The values in this table are density and band gap for 12 crystals that contain magnesium, calculated in SIESTA at the PBEsol level.

```
crystal             density (g/cm³)  band gap (eV)
MgB2 (P6/mmm)                   2.6          0.000
RbMg2AsSe (I-4m2)               3.0          0.649
Mg3As2 (Pn-3m)                  3.1          0.527
Mg3SbAs (Pmm2)                  3.4          0.400
MgF2 (Pa-3)                     3.4          6.636
Mg2ZnSe2S (Cmc2_1)              3.5          2.417
MgIn2S4 (spinel)                4.0          1.717
MgNi4S6 (R-3)                   4.8          0.000
MgGeN2 (R-3m)                   5.3          2.077
Mg2CdAg (Heusler)               5.9          0.000
LuMgScO4 (I4mm)                 6.5          2.643
MgAu (NiAs type)                8.8          0.000
```

At the top end of the density column sits MgAu with 8.8 g/cm³. At the bottom end sits MgB2 with 2.6 g/cm³. In this table there is no clear relation between the density and the band gap.